Below are calculated effective hole mass, formation energy, density and band gap for 12 crystals of space group P3m1. Method: HSE06, program: VASP.

\begin{tabular}{lrrrr}
\hline
crystal & hole mass (mₑ) & formation energy (eV/atom) & density (g/cm³) & band gap (eV) \\
\hline
TiSi3O8 & 1.42 & -3.0072 & 1.95 & 6.1 \\
Si3SnO8 & 2.13 & -2.4944 & 2.38 & 5.2 \\
SiSn3O8 & 2.95 & -1.6694 & 2.83 & 3.9 \\
Al5InP6 & 0.40 & -0.6402 & 2.83 & 2.1 \\
MgZnS2 & 0.54 & -1.2342 & 3.00 & 3.6 \\
SrMg2AsP & 0.31 & -1.0907 & 3.35 & 2.0 \\
AlAgS2 & 0.66 & -0.8131 & 4.50 & 2.9 \\
MgZn2BeTe4 & 0.36 & -0.6382 & 4.93 & 2.6 \\
MgBeHg2Te4 & 0.22 & -0.4385 & 6.19 & 1.0 \\
ZnHgSeS & 0.27 & -0.5536 & 6.38 & 1.2 \\
CdHgSeS & 0.21 & -0.4860 & 6.40 & 0.8 \\
MgHg2Te3 & 0.12 & -0.5243 & 6.43 & 0.6 \\
\hline
\end{tabular}

MgHg2Te3 has the highest density in the table at 6.43 g/cm³, and TiSi3O8 the lowest at 1.95 g/cm³. As a rule, though with exceptions, the density is lower where the band gap is larger.

Compare AlAgS2 and Al5InP6: AlAgS2 has a band gap of 2.9 eV and Al5InP6 one of 2.1 eV, so AlAgS2 has the larger band gap. Its density is higher, though: 4.50 g/cm³ for AlAgS2, 2.83 g/cm³ for Al5InP6. 4 of the crystals contain mercury. Their density averages 6.35 g/cm³, while the others come to 3.22 g/cm³.